The following table holds the Young's modulus, formation energy, bulk modulus and density of 8 crystals of space group Pmmm. Each value was obtained from a PBEsol calculation in the unnamed code.

| crystal | Young's modulus (GPa) | formation energy (eV/atom) | bulk modulus (GPa) | density (g/cm³) |
|---|---|---|---|---|
| MnAlNiRh | 197.18 | -0.4652 | 191.2 | 8.019 |
| MnInNiRh | 182.56 | -0.1399 | 166.5 | 9.682 |
| Zn2NiCu | 140.91 | -0.1791 | 153.4 | 8.840 |
| Ta3MoC4 | 538.98 | -0.4901 | 345.6 | 13.254 |
| MnGaNiRh | 204.82 | -0.3417 | 191.6 | 9.374 |
| Y3Sc4GaN8 | 310.99 | -1.6407 | 190.8 | 5.336 |
| HfTa3C4 | 551.84 | -0.7838 | 320.4 | 14.243 |
| MgZnCdSnO4 | 140.09 | -1.3402 | 140.5 | 6.468 |

Among these crystals, Ta3MoC4 reaches the highest bulk modulus. The crystal with the lowest bulk modulus is MgZnCdSnO4. The Young's modulus and the bulk modulus mostly rise together in this table. The tendency does not hold for Y3Sc4GaN8 and MnAlNiRh. Although the Young's modulus is higher for Y3Sc4GaN8, at 310.99 GPa compared with 197.18 GPa, its bulk modulus of 190.8 GPa is lower than the 191.2 GPa of MnAlNiRh. For the 4 crystals that contain nickel, the mean bulk modulus is 175.7 GPa. It is 249.3 GPa for all other crystals. The series MnAlNiRh 191.2 GPa, MnGaNiRh 191.6 GPa, MnInNiRh 166.5 GPa replaces one element by its heavier homologues. The bulk modulus shows no steady trend along it.